### Calculated density, band gap, mean nearest-neighbour distance and formation energy for crystals of space group Pmma that contain oxygen

Below, density, band gap, mean nearest-neighbour distance and formation energy for 6 crystals of space group Pmma that contain oxygen. All of it was calculated in SIESTA 5.4.2 at the PBE level.

```
crystal	density (g/cm³)	band gap (eV)	mean nearest-neighbour distance (Å)	formation energy (eV/atom)
InCu3O2	5.8	0.000	1.9622	-0.3540
ZnCdPbO4	7.4	0.000	2.1030	-1.1052
ZnCdGeO4	6.0	0.482	1.9859	-1.3616
TaSbO5	6.3	0.000	1.9619	-1.8352
TaNbO4F2	5.0	1.058	1.9701	-2.8630
ZrTiO4	4.3	2.001	1.9999	-3.2780
```

Density and band gap roughly move against each other: where the density is higher, the band gap is mostly smaller. The trend fails for ZnCdGeO4 and InCu3O2. ZnCdGeO4 leads in density, 6.0 g/cm³ to 5.8 g/cm³, and yet its band gap of 0.482 eV is larger than the 0.000 eV of InCu3O2.